### Calculated effective hole mass, formation energy and minimum direct gap of crystals of space group Imm2

Collected here are the effective hole mass, formation energy and minimum direct gap of 14 crystals of space group Imm2. None of the values is taken from experiment, since each was obtained in an r2SCAN calculation with VASP.

| crystal | hole mass (mₑ) | formation energy (eV/atom) | minimum direct gap (eV) |
|---|---|---|---|
| Si3Ge2O10 | 2.1 | −2.486 | 5.420 |
| Cd5Te4Se | 0.2 | −0.595 | 0.998 |
| Si5Ge | 0.2 | 0.006 | 1.264 |
| MgZnHgTe3 | 0.2 | −0.586 | 1.114 |
| GaIn2P3 | 0.2 | −0.405 | 1.274 |
| Zn3Sn2O5 | 1.0 | −1.502 | 2.314 |
| SiGe9 | 0.1 | 0.004 | 0.656 |
| LaSc3O6 | 1.1 | −3.774 | 4.144 |
| YAlGaN3 | 0.5 | −1.040 | 1.984 |
| Sc2GeTe2Se2 | 0.5 | −1.116 | 0.716 |
| Ba3In2Se3O3 | 0.6 | −1.838 | 0.778 |
| GaB2As3 | 0.2 | −0.098 | 1.132 |
| Si3Ge5Sn2 | 0.1 | 0.054 | 0.590 |
| In3SbP2 | 0.1 | −0.298 | 0.315 |

The formation energy and the effective hole mass broadly move in opposite directions, so that crystals whose formation energy is higher usually have a smaller effective hole mass. One pair that departs from this trend is Si5Ge and In3SbP2. Although the formation energy of Si5Ge is higher (0.006 eV/atom compared with −0.298 eV/atom), its effective hole mass of 0.2 mₑ is larger than the 0.1 mₑ found for In3SbP2. The 4 crystals that contain oxygen have a mean formation energy of −2.400 eV/atom, while the remaining crystals average −0.407 eV/atom.